## Gap between filled and empty levels, outward shift of the neighbours and maximum atomic spin moment for a set of point defects in crystals that contain cadmium

Listed here are 8 point defects in crystals that contain cadmium together with their gap between filled and empty levels, outward shift of the neighbours and maximum atomic spin moment. The calculations used PBE as implemented in GPAW.

\begin{tabular}{lrrrrr}
\hline
crystal & crystal structure & defect & gap between filled and empty levels (eV) & mean outward shift of neighbours (Å) & max. spin moment of an atom (μB) \\
\hline
In2CdSe4 & P-42m & Cd vacancy, cell of 27 atoms & 0.4 & -0.519 & 0.2 \\
CdBr2 & – & Br vacancy, sheet, cell of 35 atoms & 0.2 & 0.012 & 0.1 \\
CdSnCl6 & – & Cl-on-Sn antisite, sheet, cell of 32 atoms & 0.1 & 0.033 & 0.2 \\
CaCdH4O4 & – & H vacancy (site 1 of 2), sheet, cell of 19 atoms & 0.3 & 0.083 & 0.5 \\
AlInCdO4 & R3m & Al vacancy, cell of 27 atoms & 0.0 & 0.210 & 0.3 \\
CdF2 & fluorite & Cd vacancy, cell of 23 atoms & 0.0 & 0.222 & 0.1 \\
CsCdF3 & cubic perovskite & Cd vacancy, cell of 34 atoms & 0.0 & 0.283 & 0.1 \\
Ga2CdTe4 & I-4 & Te-on-Ga antisite (site 2 of 2), cell of 35 atoms & 0.1 & 0.351 & 0.2 \\
\hline
\end{tabular}

Outward shift of the neighbours ranges from -0.519 Å for the Cd vacancy in In2CdSe4 up to 0.351 Å for the Te-on-Ga antisite in Ga2CdTe4. On the whole, gap between filled and empty levels runs against outward shift of the neighbours: where the outward shift of the neighbours is larger, the gap between filled and empty levels tends to be smaller. Compare the Te-on-Ga antisite in Ga2CdTe4 with the Al vacancy in AlInCdO4. The Te-on-Ga antisite in Ga2CdTe4 has the larger outward shift of the neighbours, 0.351 Å against 0.210 Å, and still its gap between filled and empty levels of 0.1 eV is larger than the 0.0 eV of the Al vacancy in AlInCdO4.